Computed mean nearest-neighbour distance and surface energy for films with (11-20) faces that contain nitrogen

Calculations with PET-OMat-S, carried out in UPET 0.3.1, provide the mean nearest-neighbour distance and surface energy of the 11 films with (11-20) faces that contain nitrogen listed in the table below.

```
crystal         crystal structure   film  mean nearest-neighbour distance (Å)  surface energy (J/m²)
NbVN2(11-20)                P-6m2  7.1 Å                                2.025                    2.6
HfTiVN3(11-20)               P3m1  7.7 Å                                2.014                    2.3
ZrHfN2(11-20)               P-6m2  4.7 Å                                2.089                    2.0
TiMoN2(11-20)               P-3m1  9.9 Å                                2.092                    2.0
TaWN2(11-20)                P-6m2  5.8 Å                                2.091                    2.0
HfWN2(11-20)                P-6m2  5.8 Å                                2.079                    1.9
GaN(11-20)                   R-3m  7.9 Å                                1.710                    1.4
VN(11-20)                wurtzite  5.9 Å                                1.852                    1.3
ZnSnN2(11-20)               P-6m2  5.4 Å                                2.073                    1.0
GaInSbN(11-20)               P3m1  7.7 Å                                2.157                    0.1
AlGaAsN(11-20)                R3m  7.1 Å                                2.039                    0.1
```

The surface energy does not appear to follow the mean nearest-neighbour distance in any consistent way across this set of crystals. Although the mean nearest-neighbour distance of NbVN2(11-20) (2.025 Å) is close to that of AlGaAsN(11-20) (2.039 Å), the two differ markedly in surface energy, with 2.6 J/m² and 0.1 J/m². Of the crystals in the table, GaInSbN(11-20) has the largest mean nearest-neighbour distance (2.157 Å) and GaN(11-20) the smallest (1.710 Å).